For 9 point defects in crystals that contain oxygen, the table shows the maximum gap near the Fermi level and maximum atomic spin moment. These were obtained from PBE calculations in SIESTA. The structures used here come from an earlier relaxation with PBEsol.

| crystal | crystal structure | defect | max. gap near the Fermi level (eV) | max. spin moment of an atom (μB) |
|---|---|---|---|---|
| ScZnInO4 | R3m | Zn-on-In antisite, cell of 28 atoms | 2.05 | 0.13 |
| Al2O3 | R-3c | 16.7% P | 1.17 | 0.58 |
| MgZnCdO3 | Cm | N-doped, cell of 24 atoms | 0.44 | 0.58 |
| Ti2FeCuO6 | R3 | Ta-doped, cell of 40 atoms | 0.21 | 3.79 |
| HfSnO4 | Cmmm | 25% N, −0.8% biaxial strain in the (010) plane | 0.79 | 0.70 |
| Lu2O3 | P-3m1 | Pb-doped, −1.5% biaxial strain in the (0001) plane, cell of 30 atoms | 3.01 | 0.22 |
| LaSc2RuO6 | R3 | N-doped, cell of 40 atoms | 0.81 | 1.16 |
| Mg3Al2O6 | R3m | Sb-doped, cell of 44 atoms | 1.66 | 0.40 |
| Si2GeO6 | C2 | 12.5% B | 4.30 | 0.26 |

The maximum gap near the Fermi level of Si2GeO6 with 12.5% B is 4.30 eV, the largest in the table. The maximum gap near the Fermi level of Ta-doped Ti2FeCuO6 is 0.21 eV, the smallest. In most cases, a larger maximum atomic spin moment goes with a smaller maximum gap near the Fermi level. N-doped LaSc2RuO6 does not fit the pattern when set beside N-doped MgZnCdO3. Its maximum atomic spin moment is larger (1.16 μB against 0.58 μB). Its maximum gap near the Fermi level is larger (0.81 eV against 0.44 eV).